Calculated values of the formation energy, effective hole mass, minimum direct gap and volume per atom are presented for 17 crystals of space group P4/m. The calculations were carried out with VASP at the PBEsol level. Whether all of these crystals can actually be prepared is not addressed by calculations of this type, and several exist only in theory.

```
crystal,formation energy (eV/atom),hole mass (mₑ),minimum direct gap (eV),volume per atom (Å³)
Cs2ZnSnI6,-1.087,0.25,1.28,40.8
Cs2GeSnCl6,-1.431,0.06,0.50,31.0
Cs2BaSnI6,-1.465,0.39,1.56,49.8
Cs2SnPbCl6,-1.519,0.17,1.32,33.7
Sc8AlInN10,-1.735,0.40,0.55,11.1
HfCd2SnO6,-1.954,1.68,1.32,12.5
TaNbAg2O6,-1.981,0.70,1.08,12.0
HfSnPb2O6,-2.080,0.53,2.30,13.6
Li2NbVO6,-2.394,1.78,0.98,10.3
HfTiPb2O6,-2.532,0.42,2.07,12.8
Sr2ZrPbO6,-2.591,1.15,1.67,14.2
Sr2HfPbO6,-2.635,1.15,1.79,14.1
Sr2TiSnO6,-2.797,1.08,3.20,12.6
Sr2ZrSnO6,-2.879,1.12,3.82,13.6
Sr2HfSnO6,-2.928,1.11,3.95,13.4
Sr2HfTiO6,-3.365,1.20,2.64,12.7
Sr2ZrHfO6,-3.447,1.22,3.56,13.6
```

Across the table, the minimum direct gap spans from 0.50 eV in Cs2GeSnCl6 up to 3.95 eV in Sr2HfSnO6. In broad terms, the minimum direct gap tends to be smaller where the formation energy is higher. One exception is Cs2BaSnI6 relative to Li2NbVO6. The formation energy is -1.465 eV/atom for Cs2BaSnI6 and -2.394 eV/atom for Li2NbVO6, but the minimum direct gap of Cs2BaSnI6, 1.56 eV, is larger than the 0.98 eV of Li2NbVO6. A mean minimum direct gap of 2.95 eV is obtained for the 7 crystals that contain strontium, as opposed to 1.30 eV for the rest of the set. The minimum direct gap grows consistently through Sr2TiSnO6 3.20 eV, Sr2ZrSnO6 3.82 eV, Sr2HfSnO6 3.95 eV, a sequence in which only one element changes, down a single group.